## Calculated ionisation energy, electron affinity, minimum direct gap and mean nearest-neighbour distance of sheets that contain tellurium

Listed here are the ionisation energy, electron affinity, minimum direct gap and mean nearest-neighbour distance of 7 sheets that contain tellurium, each value calculated with vdW-DF-cx in SIESTA.

\begin{tabular}{lrrrrr}
\hline
crystal & form & ionisation energy (eV) & electron affinity (eV) & minimum direct gap (eV) & mean nearest-neighbour distance (Å) \\
\hline
MoTeSe & 2 layers & 4.23 & 3.56 & 1.29 & 2.624 \\
GaTe & single layer & 5.25 & 3.67 & 1.92 & 2.577 \\
InTe & single layer & 5.42 & 3.76 & 1.70 & 2.829 \\
MoTe2 & 2 layers & 4.90 & 3.94 & 1.06 & 2.744 \\
GeSnSb4Te8 & single layer & 4.75 & 4.12 & 0.84 & 3.027 \\
GeBi2Te4 & 2 layers & 4.85 & 4.18 & 0.68 & 3.048 \\
Bi2TeSe2 & parallel, Se over Te & 5.65 & 4.90 & 0.75 & 2.970 \\
\hline
\end{tabular}

Of the crystals listed, GaTe has the largest minimum direct gap (1.92 eV) and GeBi2Te4 the smallest minimum direct gap (0.68 eV). Where the minimum direct gap is larger, the electron affinity tends to be smaller. One deviation concerns GaTe and MoTeSe: with 1.92 eV against 1.29 eV, GaTe has the larger minimum direct gap, yet its electron affinity, 3.67 eV, is larger than the 3.56 eV of MoTeSe.